Distance to the site's neighbours, substitution energy and maximum gap near the Fermi level computed for a set of selenium-doped crystals

We calculated distance to the site's neighbours, substitution energy and maximum gap near the Fermi level for 10 selenium-doped crystals. All values come from PBE calculations carried out in VASP.

| crystal | crystal structure | defect | mean distance to neighbours (Å) | substitution energy (eV) | max. gap near the Fermi level (eV) |
|---|---|---|---|---|---|
| Bi3SbTe6 | – | Se-doped, sheet, cell of 20 atoms | 3.1631 | -0.24 | 0.77 |
| Cs2HfCl6 | Fm-3m | Se-doped, cell of 36 atoms | 2.6481 | 3.06 | 2.80 |
| NaCl | rock salt | Se-doped, cell of 32 atoms | 2.9458 | 3.47 | 3.63 |
| SiGe3N4O2 | P1 | Se-doped, cell of 30 atoms | 2.3976 | 3.44 | 2.07 |
| Al2AsP | Pm | Se-doped, cell of 24 atoms | 2.5550 | 0.38 | 1.29 |
| LuBi2ClO4 | P4/mmm | Se-doped, cell of 32 atoms | 3.6170 | 2.51 | 1.02 |
| BaMgCl2F2 | Cm | Se-doped, cell of 24 atoms | 2.6305 | 3.01 | 3.45 |
| ZnS | wurtzite | Se-doped, cell of 36 atoms | 2.4519 | 0.27 | 2.01 |
| Mg2PCl | R3m | Se-doped, cell of 28 atoms | 2.6175 | 0.38 | 0.56 |
| AgCl | rock salt | Se-doped, cell of 32 atoms | 2.6489 | 1.16 | 0.80 |

As a rule, though not without exceptions, the maximum gap near the Fermi level is larger for crystals whose substitution energy is higher. The tendency does not hold for Se-doped AgCl and Se-doped ZnS. Although the substitution energy of Se-doped AgCl is higher (1.16 eV compared with 0.27 eV), its maximum gap near the Fermi level of 0.80 eV is smaller than the 2.01 eV of Se-doped ZnS.